The data cover 11 crystals that contain arsenic. Their band gaps were computed in VASP 6.6.1 at the G0W0@PBE level. Before these calculations, all structures were relaxed with PBEsol. No calculation was needed for the mean atomic mass. The formula determines it.

```
crystal      structure  band gap (eV)  mean atomic mass (u)
Al6AsP5           P3m1          2.015                    33
Al4AsP3          P-43m          1.924                    34
Al6SbAs4P           Cm          1.793                    51
Al4SbAs2P        P-42m          1.175                    51
KZnAs            P-6m2          1.006                    60
AlGa3As3P          R3m          1.702                    61
AlGa3SbAs2P         Pm          1.078                    67
AlGaIn2As4          Cm          0.960                    78
Tl2SnAs2S6         P-3          1.691                    79
In3AsP2          I-4m2          0.788                    80
AlGa2Sb2As        P3m1          0.837                    81
```

The band gap mostly falls as the mean atomic mass rises. Crystals with a higher mean atomic mass usually show a smaller band gap. Tl2SnAs2S6 and KZnAs form an exception. The mean atomic mass of Tl2SnAs2S6 is 79 u, against 60 u for KZnAs. The band gap of Tl2SnAs2S6 is 1.691 eV, which is larger than the 1.006 eV of KZnAs.